## Calculated volume per atom and density for crystals of three elements

Calculated with rev-vdW-DF2 in CP2K: volume per atom and density of 16 crystals of three elements. Unlike the other columns, the mean atomic mass needs no calculation. The formula fixes it.

| crystal | volume per atom (Å³) | mean atomic mass (u) | density (g/cm³) |
|---|---|---|---|
| AlBN2 (P-4m2) | 8.2 | 16.45 | 3.35 |
| V2AlC (P6_3/mmc) | 12.0 | 35.22 | 4.89 |
| SrWO4 (I4_1/a) | 14.9 | 55.91 | 6.24 |
| MoPF (P-6m2) | 14.9 | 48.64 | 5.43 |
| LiBS2 (P3m1) | 15.1 | 20.47 | 2.25 |
| Pt6Si2Ge (P-6) | 15.2 | 144.36 | 15.82 |
| Si3GeC (R3m) | 17.0 | 33.78 | 3.29 |
| ScCuS2 (P3m1) | 18.1 | 43.16 | 3.95 |
| TaMo3S8 (P-6m2) | 18.2 | 60.44 | 5.52 |
| AlCuS2 (I-42d) | 18.6 | 38.66 | 3.45 |
| Sc2GeTe4 (I-4m2) | 29.2 | 96.13 | 5.46 |
| CsGeCl3 (cubic perovskite) | 29.7 | 62.38 | 3.49 |
| Sb4Te3Se3 (C2/m) | 30.9 | 110.68 | 5.95 |
| GeBi2Te4 (I-4m2) | 34.6 | 143.00 | 6.86 |
| HgCdTe2 (F-43m) | 36.5 | 142.05 | 6.46 |
| CsSnBr3 (Pnma) | 37.3 | 98.27 | 4.37 |

Crystals with a higher mean atomic mass mostly have a larger volume per atom as well. Pt6Si2Ge and CsGeCl3 go against this. Pt6Si2Ge has the higher mean atomic mass (144.36 u against 62.38 u), yet its volume per atom is smaller: 15.2 Å³ against 29.7 Å³. Pt6Si2Ge and HgCdTe2 have nearly the same mean atomic mass, 144.36 u and 142.05 u. Their volume per atom differs clearly: 15.2 Å³ against 36.5 Å³.